Crystals of space group Pmma: formation energy and mean nearest-neighbour distance

For 9 crystals of space group Pmma, we calculated the formation energy and mean nearest-neighbour distance with LDA, using CP2K, and collect the results here.

```
crystal  formation energy (eV/atom)  mean nearest-neighbour distance (Å)
GeSn                           0.07                                 2.55
Ti2SiGe                       -0.44                                 2.55
ScBSb2                         0.23                                 2.37
CoNiAs2                       -0.30                                 2.37
ZnTeCl                        -0.69                                 2.35
VMoS4                         -1.12                                 2.33
CoNiP2                        -0.54                                 2.26
ZnPbO2                        -1.20                                 2.06
AlBN2                         -1.11                                 1.53
```

For VMoS4 and AlBN2, the formation energy barely differs (-1.12 eV/atom, -1.11 eV/atom), while the mean nearest-neighbour distance does (2.33 Å, 1.53 Å). Looking across the table, formation energy and mean nearest-neighbour distance mostly move together, a higher formation energy usually meaning a larger mean nearest-neighbour distance. Despite a formation energy of 0.23 eV/atom, higher than the -0.44 eV/atom of Ti2SiGe, ScBSb2 has a mean nearest-neighbour distance of 2.37 Å, which is smaller than the 2.55 Å of Ti2SiGe.